**Table of maximum atomic spin moment and density of states near the Fermi level for copper-doped crystals that contain iron**

PBEsol calculations in GPAW give the maximum atomic spin moment and density of states near the Fermi level of the 6 copper-doped crystals that contain iron listed here.

```
crystal  crystal structure                             defect  max. spin moment of an atom (μB)  DOS within 0.4 eV of the Fermi level (states/eV per atom)
Fe2As               P4/nmm         Cu-doped, cell of 24 atoms                              2.09                                                       1.00
ZrFe2          cubic Laves         Cu-doped, cell of 24 atoms                              1.69                                                       0.99
LuFe2          cubic Laves         Cu-doped, cell of 24 atoms                              1.75                                                       0.95
Ga2FeS4                  –  Cu-doped, sheet, cell of 28 atoms                              2.93                                                       0.50
Fe3Pt           Cu3Au type         Cu-doped, cell of 32 atoms                              2.56                                                       1.16
FeCo                  R-3m         Cu-doped, cell of 32 atoms                              2.22                                                       1.33
```

At 1.33 states/eV per atom, the density of states near the Fermi level of Cu-doped FeCo is the highest in the table. At 0.50 states/eV per atom, that of Cu-doped Ga2FeS4 is the lowest. The density of states near the Fermi level does not follow the maximum atomic spin moment in any clear way here.